Calculated change in volume per atom, distance to the site's neighbours and gap between filled and empty levels for platinum-doped crystals

Using PBEsol in the unnamed code, we computed the change in volume per atom, distance to the site's neighbours and gap between filled and empty levels of 8 platinum-doped crystals. The table summarizes these results.

```
crystal    crystal structure                      defect  change in volume (%)  mean distance to neighbours (Å)  gap between filled and empty levels (eV)
BaNiO3                P6_3mc  Pt-doped, cell of 30 atoms                 2.900                           2.0106                                       1.0
TiNiSi          half-Heusler  Pt-doped, cell of 24 atoms                 2.480                           2.4847                                       0.6
Zr3Ni3Sb4              I-43d  Pt-doped, cell of 40 atoms                 1.156                           2.7292                                       0.4
AuPO4                   C2/c  Pt-doped, cell of 36 atoms                 0.168                           1.9516                                       0.1
InSb             zinc blende  Pt-doped, cell of 32 atoms                -1.847                           2.5649                                       0.0
Nb2O5                   C2/c  Pt-doped, cell of 28 atoms                -1.112                           1.9658                                       0.0
InGaZnO4                 R3m  Pt-doped, cell of 28 atoms                 1.665                           2.0349                                       0.0
InCuSe2                I-42d  Pt-doped, cell of 32 atoms                -1.945                           2.4477                                       0.0
```

We observe a positive trend between the change in volume per atom and the gap between filled and empty levels. Exceptions may occur. The trend does not hold for Pt-doped InGaZnO4 and Pt-doped AuPO4. Pt-doped InGaZnO4 has a change in volume per atom of 1.665 %, which is larger than the 0.168 % of Pt-doped AuPO4. Its gap between filled and empty levels of 0.0 eV is still smaller than the 0.1 eV of Pt-doped AuPO4. We separate the 3 crystals that contain nickel from the rest. Their mean gap between filled and empty levels is 0.7 eV, against 0.0 eV for the others.